## Table of surface energy and mean nearest-neighbour distance for films with (11-20) faces that contain platinum

Using SevenNet with SevenNet-0, we calculated the surface energy and mean nearest-neighbour distance of 9 films with (11-20) faces that contain platinum. The table summarises these values.

| crystal | crystal structure | film | surface energy (J/m²) | mean nearest-neighbour distance (Å) |
|---|---|---|---|---|
| NiPt(11-20) | R-3m | 8.0 Å | 1.99 | 2.5387 |
| CoPt(11-20) | R-3m | 9.3 Å | 1.99 | 2.5427 |
| AuPt(11-20) | R-3m | 4.2 Å | 1.52 | 2.7384 |
| Al6NiCuPt2(11-20) | P3m1 | 4.1 Å | 1.18 | 2.4881 |
| Al3NiPt(11-20) | P3m1 | 6.2 Å | 1.15 | 2.4591 |
| Al3CuPt(11-20) | P3m1 | 6.3 Å | 0.98 | 2.5049 |
| CoPtO2(11-20) | R-3m | 4.2 Å | 0.72 | 1.9195 |
| PtSb(11-20) | NiAs type | 8.5 Å | 0.57 | 2.6994 |
| GaHg2PtPb2(11-20) | R-3m | 7.1 Å | 0.36 | 2.8085 |

We find no clear connection between the mean nearest-neighbour distance and the surface energy in these crystals.